This table collects calculated density and volume per atom for 21 crystals that contain barium. The calculations were carried out in the unnamed code with r2SCAN. It should be said that the mean atomic mass is taken from the formula and is not an output of the calculations.

```
crystal            structure  density (g/cm³)  mean atomic mass (u)  volume per atom (Å³)
BaAl2B2O7                R32              3.0                 27.08                 14.88
BaC2                    C2/m              3.8                 53.78                 23.40
Ba2Sr2P2O             I4/mmm              4.4                 75.41                 28.52
BaPI                      Cc              4.4                 98.40                 36.77
BaMgGe                P4/nmm              4.5                 78.09                 28.74
KBa4Sb3O              I4/mcm              4.9                107.74                 36.75
BaSn                    Cmcm              5.3                128.02                 39.96
BaSc2SnO6                R32              5.5                 44.19                 13.45
BaSe3                 P4/mbm              5.7                 93.56                 27.33
Ba6BiSbN2              P-6m2              5.8                118.27                 33.83
Ba2HfSe4              I4/mmm              5.8                109.86                 31.26
Ba2ScNbO6             P4/mmm              6.0                 50.85                 14.04
BaSc2HfO6                R32              6.3                 50.17                 13.16
BaVO3       cubic perovskite              6.4                 47.25                 12.19
Ba2NaReO6              Fm-3m              6.7                 57.99                 14.28
BaAgO2                P4/mmm              6.9                 69.30                 16.74
Ba2TiPbO6               Amm2              7.1                 62.57                 14.60
BaCu4As2                R-3m              7.2                 77.34                 17.87
Ba2CaHf3O9             P-3m1              7.7                 66.28                 14.25
Ba6Pt5O15                R32              8.3                 78.44                 15.67
BaPt4Si4                I4/m             10.3                114.44                 18.49
```

In most cases a larger volume per atom goes with a higher mean atomic mass. One exception concerns BaAl2B2O7 and Ba2ScNbO6. The volume per atom is larger for BaAl2B2O7 (14.88 Å³) than for Ba2ScNbO6 (14.04 Å³), while the mean atomic mass of BaAl2B2O7, at 27.08 u, is lower than that of Ba2ScNbO6, at 50.85 u. Another case that does not fit is BaC2 against Ba6Pt5O15. Although BaC2 has the larger volume per atom, at 23.40 Å³ rather than 15.67 Å³, its mean atomic mass of 53.78 u is lower than the 78.44 u calculated for Ba6Pt5O15. Taking the 12 crystals that contain oxygen on their own gives a mean volume per atom of 17.38 Å³, while the rest of the table averages 28.63 Å³.